## Computed band gaps for crystals of space group Imm2

The table lists the band gaps of 8 crystals of space group Imm2, calculated with PBEsol in VASP 6.6.1. The structures used here are those obtained from an earlier relaxation with LDA. The values of mean atomic mass derive from the composition, not from the calculations.

```
crystal    mean atomic mass (u)  band gap (eV)
YInAg2Au2                135.57          0.000
CuAuSn2                  124.48          0.000
CoAuSn2                  123.33          0.000
Ga2InAs3                  79.84          0.186
Si2Ge2SnC                 55.36          0.000
YSc2In2N5                 47.85          0.924
YSc2Ga2N5                 38.83          0.738
YSc2Al2N5                 30.28          0.372
```

Crystals with a larger band gap tend to have a lower mean atomic mass. The tendency does not hold for YSc2In2N5 compared with YSc2Al2N5. Although the band gap of YSc2In2N5 is larger, 0.924 eV as opposed to 0.372 eV, its mean atomic mass of 47.85 u is higher than the 30.28 u of YSc2Al2N5. Averaged over the 3 crystals that contain nitrogen, the band gap is 0.678 eV. For the remaining crystals the mean is 0.037 eV. The group series YSc2Al2N5 0.372 eV, YSc2Ga2N5 0.738 eV, YSc2In2N5 0.924 eV shows a steady increase in band gap from each member to the next.

Whether all of these crystals can be made is not addressed by calculations of this type, and some of them are purely hypothetical.